# Calculated elastic constant C44, volume per atom, elastic constant C12 and shear modulus of crystals that contain tin

The elastic constant C44, volume per atom, elastic constant C12 and shear modulus of 11 crystals that contain tin were calculated with SevenNet-0, using SevenNet, and are collected in the table.

```
crystal         structure  C44 (GPa)  volume per atom (Å³)  C12 (GPa)  shear modulus (GPa)
ScMn3Fe3Sn6          P6mm      26.01                 17.51       66.3                36.05
Ca2Hg3Sn             R-3m       6.93                 27.37       38.7                 8.11
Ge5SnPb4            I-4m2       9.47                 33.09       34.9                 9.04
TiSnPb2O6          P4/mmm      82.26                 13.31      115.6                84.34
Ca2TiSnO6          P4/mmm      79.02                 12.61      121.0                89.89
Zn4SiSnO8             I-4      41.27                 12.93       98.1                31.08
Mg2Sn        antifluorite      17.35                 26.38       29.0                15.05
GaFe6Sn            P4/mmm      84.00                 13.03      125.4                60.73
NiAu2Sn3             R-3c      12.42                 21.67       78.8                10.95
GeSnPb6C6             R3m       5.19                 20.19       68.3                15.28
CdSnO3                R-3      27.96                 13.60      126.6                39.38
```

The extremes of shear modulus are Ca2TiSnO6 with 89.89 GPa and Ca2Hg3Sn with 8.11 GPa. Where the shear modulus is higher, the volume per atom is mostly smaller. Compare TiSnPb2O6 with Zn4SiSnO8: the shear modulus is 84.34 GPa and 31.08 GPa respectively, so TiSnPb2O6 has the higher shear modulus, yet its volume per atom is larger (13.31 Å³ against 12.93 Å³). The mean shear modulus is 61.17 GPa over the 4 crystals that contain oxygen and 22.17 GPa over the remainder.